## Formation energy and volume per atom across crystals of space group I-4m2

Using VASP with r2SCAN+rVV10, we calculated the formation energy and volume per atom of 10 crystals of space group I-4m2. The table summarises these values. The mean atomic mass is not a calculated result. It follows directly from the chemical formula.

```
crystal    formation energy (eV/atom)  volume per atom (Å³)  mean atomic mass (u)
InB2PN2                       −0.1344                 10.75                  32.6
LaNbSi2O8                     −3.1203                 11.78                  34.7
TlAgSe2                       −0.0260                 24.64                 117.5
Sn2CO2                        −0.6140                 14.18                  56.3
Ge2Pb3C                        0.7792                 27.13                 129.8
GeSb2Te4                       0.0052                 31.32                 118.1
GeBi2Te4                      −0.0643                 33.05                 143.0
AlCuAu2                       −0.2518                 15.01                 121.1
Ge2Sn3C                        0.4485                 23.89                  85.6
BaMgSi3                       −0.1921                 22.19                  49.2
```

Crystals with a larger volume per atom mostly have a higher formation energy as well, although this is a tendency rather than a strict rule. An exception appears with GeBi2Te4 and Ge2Sn3C. The formation energy of GeBi2Te4 is lower (−0.0643 eV/atom, against 0.4485 eV/atom for Ge2Sn3C), even though GeBi2Te4 has the larger volume per atom (33.05 Å³, against 23.89 Å³).